Calculations with MACE-MPA-0 in MACE give the elastic constant C11 and shear modulus of the 20 crystals of space group P-62m shown in the table.

```
crystal      C11 (GPa)  shear modulus (GPa)
BaLiP             43.3                   11
LiAg2             76.2                   22
LaInAu            94.6                   28
Y3TiO6           107.5                   25
Hf3Bi2S3         133.6                   30
Hf3Sb2S3         141.9                   36
Zr6InCoSb        175.4                   48
Hf3As2S3         185.4                   33
Ni6Sn2P          188.6                   26
Hf3P2S3          205.8                   26
Ti3Co3Si2Sn      218.2                   68
NbGaP            224.6                   25
MnCoAs           229.2                   59
TiVGe            232.3                   69
Nb6As5P          240.3                  106
TiNiSi           241.6                   78
NbPdSi           264.0                   76
Ti3Ir3Si2Ge      276.3                   74
TiNbGe           296.3                   96
TaW2N3           716.3                  176
```

Of all entries, TaW2N3 has the highest elastic constant C11 (716.3 GPa) and BaLiP the lowest (43.3 GPa). A higher shear modulus mostly goes with a higher elastic constant C11 in this table. Compare Hf3Sb2S3 and NbGaP: the shear modulus is 36 GPa for Hf3Sb2S3 and 25 GPa for NbGaP, so Hf3Sb2S3 has the higher shear modulus. Its elastic constant C11, however, is lower: 141.9 GPa against 224.6 GPa. Consider Hf3P2S3 205.8 GPa, Hf3As2S3 185.4 GPa, Hf3Sb2S3 141.9 GPa, Hf3Bi2S3 133.6 GPa. Only one element is exchanged, each time for the next one down the group, and the elastic constant C11 falls every time.